### Data on shear modulus, bulk modulus, formation energy and mean nearest-neighbour distance for crystals that contain silicon

Listed below are 8 crystals that contain silicon with their shear modulus, bulk modulus, formation energy and mean nearest-neighbour distance, as obtained from SevenNet-0 calculations in SevenNet 0.13.0.

| crystal | shear modulus (GPa) | bulk modulus (GPa) | formation energy (eV/atom) | mean nearest-neighbour distance (Å) |
|---|---|---|---|---|
| HfTa5Si3C3 (Cm) | 68.41 | 197 | -0.55 | 2.274 |
| ZrTaSi4 (Amm2) | 55.65 | 150 | -0.54 | 2.566 |
| CoPdSi2 (P2_1) | 40.86 | 181 | -0.51 | 2.359 |
| CoNiPd2Si2Ge2 (Pm) | 28.57 | 134 | -0.41 | 2.400 |
| Si4Ge5Sn (Imm2) | 25.28 | 63 | 0.02 | 2.441 |
| Si2P2O (Cmc2_1) | 21.10 | 29 | -0.76 | 1.921 |
| AuSi2Pb2 (Aea2) | 10.18 | 67 | 0.11 | 2.681 |
| Si3Ge4Pb (Amm2) | 9.21 | 50 | 0.13 | 2.477 |

The highest bulk modulus in the table belongs to HfTa5Si3C3 (197 GPa), the lowest bulk modulus to Si2P2O (29 GPa). Crystals with a higher bulk modulus tend to have a higher shear modulus. Against the trend, CoPdSi2, although its bulk modulus (181 GPa) is higher than that of ZrTaSi4 (150 GPa), has a shear modulus of 40.86 GPa, which is lower than the 55.65 GPa of ZrTaSi4.